### Maximum atomic spin moment and mean nearest-neighbour distance computed for a set of crystals of space group R-3

We calculated the maximum atomic spin moment and mean nearest-neighbour distance of 12 crystals of space group R-3 with rev-vdW-DF2. The runs were done in VASP 6.6.1. The table below collects the results. The calculations do not produce the mean atomic mass. We obtain it from the formula of each crystal.

| crystal | max. spin moment of an atom (μB) | mean nearest-neighbour distance (Å) | mean atomic mass (u) |
|---|---|---|---|
| CrSnTe3 | 3.008 | 2.7693 | 110.70 |
| CrGeTe3 | 3.008 | 2.6098 | 101.49 |
| TiBr3 | 0.854 | 2.5739 | 71.89 |
| FeBr3 | 3.693 | 2.5466 | 73.89 |
| CrSiTe3 | 3.020 | 2.5397 | 92.58 |
| CrBr3 | 2.905 | 2.5026 | 72.93 |
| TiCl3 | 0.834 | 2.4126 | 38.55 |
| Cu2ReBr6 | 2.159 | 2.3923 | 88.08 |
| MnCl3 | 3.671 | 2.3719 | 40.32 |
| VCl3 | 1.846 | 2.3676 | 39.32 |
| CrCl3 | 2.842 | 2.3415 | 39.59 |
| CrSiS3 | 2.866 | 2.2178 | 35.25 |

We observe a positive trend between the mean nearest-neighbour distance and the mean atomic mass. Exceptions may occur. TiBr3 and Cu2ReBr6 form an exception. TiBr3 leads in mean nearest-neighbour distance, with 2.5739 Å against 2.3923 Å. Its mean atomic mass is lower nonetheless, with 71.89 u against 88.08 u. Cu2ReBr6 and MnCl3 have nearly the same mean nearest-neighbour distance, at 2.3923 Å and 2.3719 Å. Their mean atomic masses differ clearly, at 88.08 u and 40.32 u.